Using the unnamed code, we computed the mean nearest-neighbour distance and density of 7 crystals of space group Im-3m at the LDA level. The results are listed in the table. The mean atomic mass listed in the table is not a calculated quantity but follows directly from the chemical formula.

<table>
<tr><th>crystal</th><th>mean nearest-neighbour distance (Å)</th><th>density (g/cm³)</th><th>mean atomic mass (u)</th></tr>
<tr><td>Ti4Co7Ge6</td><td>2.4123</td><td>8.22</td><td>61</td></tr>
<tr><td>Zr4Co7Ge6</td><td>2.4682</td><td>8.77</td><td>71</td></tr>
<tr><td>Sc4Co7Ge6</td><td>2.4569</td><td>7.60</td><td>60</td></tr>
<tr><td>V4Co7Ge6</td><td>2.3798</td><td>8.62</td><td>62</td></tr>
<tr><td>Mg4AgAu3</td><td>2.7888</td><td>9.89</td><td>100</td></tr>
<tr><td>Hf4Co7Ge6</td><td>2.4583</td><td>11.48</td><td>92</td></tr>
<tr><td>Mg4Ag3Au</td><td>2.7960</td><td>7.62</td><td>77</td></tr>
</table>

In general, the mean nearest-neighbour distance increases with the mean atomic mass, so that a higher mean atomic mass mostly goes along with a larger mean nearest-neighbour distance. Comparing V4Co7Ge6 and Sc4Co7Ge6 shows a deviation from this behaviour, since V4Co7Ge6 combines a higher mean atomic mass (62 u against 60 u) with a mean nearest-neighbour distance that is smaller (2.3798 Å against 2.4569 Å). Along the series Ti4Co7Ge6 2.4123 Å, Zr4Co7Ge6 2.4682 Å, Hf4Co7Ge6 2.4583 Å, in which a single element is replaced by the next member down its group, the mean nearest-neighbour distance does not change monotonically.